Calculated values of minimum optical phonon frequency, maximum zone-centre phonon frequency without LO shift and lattice parameter a are given for 11 crystals with the half-Heusler structure. All calculations were carried out in UPET at the PET-OMAD-S level.

```
crystal  min. optical phonon at Γ (cm⁻¹)  max. phonon at Γ, no LO shift (cm⁻¹)   a (Å)
LuHgSn                            106.96                                   124  6.7799
CdAgSb                             89.58                                   129  6.5508
HfIrSb                            155.12                                   163  6.2727
ScPdSb                            166.44                                   215  6.2924
MgAgP                             167.58                                   221  6.0439
ScPtSb                            152.36                                   226  6.3117
SrClF                             106.96                                   229  6.4448
CaAuP                              97.37                                   232  6.3544
ScNiSb                            195.03                                   245  6.0358
CaClF                             122.12                                   260  6.1239
TiAlAu                            227.48                                   283  6.0453
```

The lattice parameters a range from 6.0358 Å for ScNiSb to 6.7799 Å for LuHgSn. When the crystals are compared in pairs, the one with the higher minimum optical phonon frequency usually has the smaller lattice parameter a. A counterexample is ScPdSb, whose minimum optical phonon frequency (166.44 cm⁻¹) is higher than that of CaClF (122.12 cm⁻¹) but whose lattice parameter a (6.2924 Å) is larger than the value for CaClF (6.1239 Å). Descending the group for the exchanged element (ScNiSb 6.0358 Å, ScPdSb 6.2924 Å, ScPtSb 6.3117 Å), each step raises the lattice parameter a.